Here are the calculated density, volume per atom, formation energy and effective electron mass of 6 crystals that contain lithium. Method: PBE, run in SIESTA 5.4.2.

```
crystal      structure  density (g/cm³)  volume per atom (Å³)  formation energy (eV/atom)  electron mass (mₑ)
Li3GaIn2O6        C2/m             5.31                 10.85                       −1.81                 0.3
Li2CO3            C2/c             2.02                 10.15                       −1.89                 1.9
Li2MgPbP2O8        P-3             4.59                 11.25                       −2.24                 0.7
SrLi2MgP2O8        P-3             3.37                 11.10                       −2.58                 0.5
NaLiTa2O6        Fm-3m             6.49                 12.48                       −2.68                 0.4
SrLi2TaNbO7       Cmmm             5.54                 12.18                       −2.80                 0.4
```

The density is highest for NaLiTa2O6, with 6.49 g/cm³, and lowest for Li2CO3, with 2.02 g/cm³. Where the density is higher, the volume per atom is usually larger too. Li3GaIn2O6 is an exception. Its density is higher than that of Li2MgPbP2O8 (5.31 g/cm³ against 4.59 g/cm³), but its volume per atom is smaller (10.85 Å³ against 11.25 Å³). Density equals mean atomic mass over volume per atom. In units of u and Å³, a factor of 1.6605 gives g/cm³.